**Mean nearest-neighbour distance and elastic constant C33 of crystals that contain arsenic**

For 9 crystals that contain arsenic I calculated the mean nearest-neighbour distance and elastic constant C33 with PET-MAD-S 1.6, using UPET 0.3.1. The results are in the table below.

```
crystal     structure  mean nearest-neighbour distance (Å)  C33 (GPa)
Hg2AsF            R3m                               2.4991       33.4
CdSiAs2         I-42d                               2.4381       83.2
LuCdCuAs2        P3m1                               2.5995      108.7
GaIn5SbAs5       P3m1                               2.6117      112.4
Mg6As3P          R-3m                               2.6133      117.4
Ga5AsN4         I-4m2                               2.0048      214.5
HfTiAsC          P3m1                               2.3313      304.3
WSiAs          P4/nmm                               2.5649      341.8
TaMo3As4        P-6m2                               2.5681      410.7
```

In this set, elastic constant C33 and mean nearest-neighbour distance do not seem to be related in any clear way. Mean nearest-neighbour distance ranges from 2.0048 Å for Ga5AsN4 up to 2.6133 Å for Mg6As3P.